Films that contain caesium: ionisation energy, electron affinity and minimum direct gap

The rows hold 13 films that contain caesium. Their ionisation energy, electron affinity and minimum direct gap are calculated values, obtained with HSE06 in VASP. Before these calculations, each structure was relaxed with PBE.

```
crystal            crystal structure                     film  ionisation energy (eV)  electron affinity (eV)  minimum direct gap (eV)
CsI3(001)                       Pnma                   15.7 Å                     6.8                   3.962                      2.9
Cs2TeCl6(111)                  Fm-3m                    6.2 Å                     6.7                   3.009                      3.9
Cs2GaAgCl6(11-20)              P-3m1                   14.8 Å                     6.6                   2.924                      3.7
CsGaS2(001)                     C2/c                   13.8 Å                     5.9                   2.252                      3.7
Cs2CdCl4(100)                 I4/mmm                    5.4 Å                     7.0                   2.143                      5.3
CsAlBr4(100)                    Pnma                   12.6 Å                     7.7                   2.103                      5.6
Cs5Sr2BiSb2(100)                I4mm                   12.0 Å                     2.3                   1.823                      0.6
Cs2RbTlI4(11-20)                   –  11 Å, Tl at the surface                     6.0                   1.610                      4.3
Cs2O(11-20)                     R-3m                    8.5 Å                     2.6                   1.223                      1.4
Cs2CdF4(001)                  I4/mmm                    7.4 Å                     6.8                   1.069                      6.5
CsCl(001)                  rock salt                   10.6 Å                     6.7                   0.984                      5.7
Cs2PdC2(11-20)                 P-3m1                    5.8 Å                     2.0                   0.788                      1.4
CsH(110)                   CsCl type                   16.3 Å                     3.5                   0.787                      3.5
```

The largest minimum direct gap belongs to Cs2CdF4(001) (6.5 eV), and the smallest minimum direct gap to Cs5Sr2BiSb2(100) (0.6 eV). Minimum direct gap and ionisation energy go together, as a rule. A larger minimum direct gap mostly comes with a higher ionisation energy. Cs2RbTlI4(11-20) and CsI3(001) go against this. Cs2RbTlI4(11-20) has the larger minimum direct gap (4.3 eV against 2.9 eV) but the lower ionisation energy (6.0 eV against 6.8 eV).